### Calculated maximum shift of a host atom and maximum gap near the Fermi level for point defects in crystals that contain chlorine

The values in the table were obtained from PBEsol calculations in the unnamed code and cover the maximum shift of a host atom and maximum gap near the Fermi level of 8 point defects in crystals that contain chlorine.

| crystal | crystal structure | defect | max. shift of a host atom (Å) | max. gap near the Fermi level (eV) |
|---|---|---|---|---|
| Cs2PtCl6 | Fm-3m | Pt vacancy, cell of 35 atoms | 1.16 | 0.7 |
| Sr2CrClO4 | Pbcm | C interstitial, cell of 33 atoms | 0.97 | 1.6 |
| AgCl | rock salt | Li interstitial, cell of 33 atoms | 0.83 | 0.6 |
| ThCs2Cl6 | P-3m1 | Cl interstitial, cell of 28 atoms | 0.46 | 4.2 |
| CdHClO | P6_3mc | Cd vacancy, cell of 31 atoms | 0.43 | 2.6 |
| TlCl | rock salt | Cu interstitial, cell of 33 atoms | 0.42 | 1.8 |
| InCl | Cmcm | H interstitial, cell of 25 atoms | 0.39 | 0.5 |
| Na3Ag2Cl5 | Immm | Na vacancy (site 1 of 2), cell of 29 atoms | 0.22 | 2.0 |

Of the crystals in the table, the Pt vacancy in Cs2PtCl6 had the largest maximum shift of a host atom, at 1.16 Å, and the Na vacancy in Na3Ag2Cl5 the smallest maximum shift of a host atom, at 0.22 Å. Comparing the maximum gap near the Fermi level with the maximum shift of a host atom gave no clear pattern for the crystals in the table.